## Table of refractive index at 589 nm, minimum direct gap and median optical transition energy, crystals that contain tellurium

This table covers 6 crystals that contain tellurium. The columns give refractive index at 589 nm, minimum direct gap and median optical transition energy, calculated with HSE06 in VASP. The mean atomic mass follows directly from the formula. It was not calculated.

| crystal | structure | refractive index at 589 nm | mean atomic mass (u) | minimum direct gap (eV) | median optical transition energy (eV) |
|---|---|---|---|---|---|
| Ge3PbTe4 | R3m | 5.1 | 117 | 1.062 | 2.68 |
| PbTe | NiAs type | 6.0 | 167 | 0.501 | 2.98 |
| CdCu2SiTe4 | Ama2 | 3.3 | 97 | 1.239 | 4.68 |
| AlGaTeS2 | Pmm2 | 2.5 | 58 | 3.321 | 6.62 |
| CdCu2SiTe4 | I-42m | 3.4 | 97 | 1.313 | 4.65 |
| TeO2 | P4_12_12 | 2.2 | 53 | 4.212 | 7.91 |

A higher mean atomic mass mostly goes with a higher refractive index at 589 nm.